Calculations with CP2K at the LDA level furnish the electron affinity, ionisation energy and surface energy of the 13 films that contain silicon collected in the following table.

| crystal | crystal structure | film | electron affinity (eV) | ionisation energy (eV) | surface energy (J/m²) |
|---|---|---|---|---|---|
| SnSiO4(100) | Pmn2_1 | 4.4 Å | 7.16 | 7.24 | 2.184 |
| TiSiO4(100) | Cmmm | 12.5 Å | 6.79 | 7.89 | 1.083 |
| SiC(10-10) | NiAs type | 4.9 Å | 5.91 | 5.93 | 3.206 |
| SiGeO4(100) | P-42_1m | 4.3 Å | 5.65 | 9.03 | 1.440 |
| Si5SnC6(10-10) | P31m | 4.8 Å | 5.25 | 5.37 | 3.030 |
| Si3N4(0001) | P6_3/m | 4.4 Å | 4.77 | 6.18 | 3.283 |
| SiGePbC(11-20) | P3m1 | 7.6 Å | 4.66 | 4.69 | 0.985 |
| SiGe2Pb(11-20) | P3m1 | 8.3 Å | 4.44 | 4.77 | 0.865 |
| CdSiN2(010) | Pna2_1 | 16.7 Å | 4.37 | 6.02 | 2.121 |
| SiO2(100) | rutile | 10.6 Å | 4.18 | 9.06 | 1.743 |
| Si2Ge2SnC(100) | Imm2 | 3.6 Å | 4.06 | 4.99 | 0.828 |
| SiGeN2O(100) | P2_1 | 19.1 Å | 3.80 | 7.14 | 1.897 |
| MgSiO3(001) | Pnma | 4.7 Å | 2.95 | 6.36 | 1.615 |

No crystal in the table exceeds SiO2(100) in ionisation energy (9.06 eV), and none falls below SiGePbC(11-20) (4.69 eV). As far as these crystals are concerned, the ionisation energy and the surface energy seem to vary independently.